**Computed formation energy and density for crystals that contain sulfur**

Below are the formation energy and density of 19 crystals that contain sulfur, obtained from rev-vdW-DF2 calculations in VASP.

```
crystal	formation energy (eV/atom)	density (g/cm³)
TiS2 (P6_3/mmc)	-1.320	3.3
AlGe2BiS5 (P3m1)	-0.567	4.8
Si2PbS (Cm)	0.045	5.0
Ge2SeS (P4/mmm)	-0.283	5.0
Ge2Sn2Se3S3 (C2/m)	-0.347	5.1
HfSnS4 (C2/m)	-1.059	5.2
In4TeSe2S (P3m1)	-0.440	5.2
Ti4Te6SeS (Pm)	-0.746	5.8
HfTaSnS6 (P3m1)	-1.105	5.8
BiSBr (Pmmn)	-0.694	5.8
MoSnTe2S2 (P3m1)	-0.298	6.3
PbSnS2 (P4mm)	-0.489	6.4
Ge2Pb2Se7S (Cm)	-0.190	6.4
SnPbCS (P3m1)	0.443	6.5
TaW2SnS8 (P-6m2)	-0.766	6.6
VW3SeS7 (P3m1)	-0.930	6.9
Bi6Te3Se2S4 (Cm)	-0.322	7.2
TaW3Se3S5 (P3m1)	-0.849	8.1
Hg4Se3S (Cc)	-0.122	8.4
```

Among these crystals, the formation energy is highest for SnPbCS (0.443 eV/atom) and lowest for TiS2 (-1.320 eV/atom). Across the table, the formation energy varies without evident dependence on the density. Splitting the table into the 4 crystals that contain lead and the rest gives a mean formation energy of -0.048 eV/atom for the first group and -0.657 eV/atom for the second. The density is 5.1 g/cm³ for Ge2Sn2Se3S3 and 5.2 g/cm³ for HfSnS4, nearly equal, whereas the formation energy is clearly different at -0.347 eV/atom and -1.059 eV/atom respectively.

Not all of these crystals need be realizable, since calculations of this kind do not address synthesis, and some exist only on paper.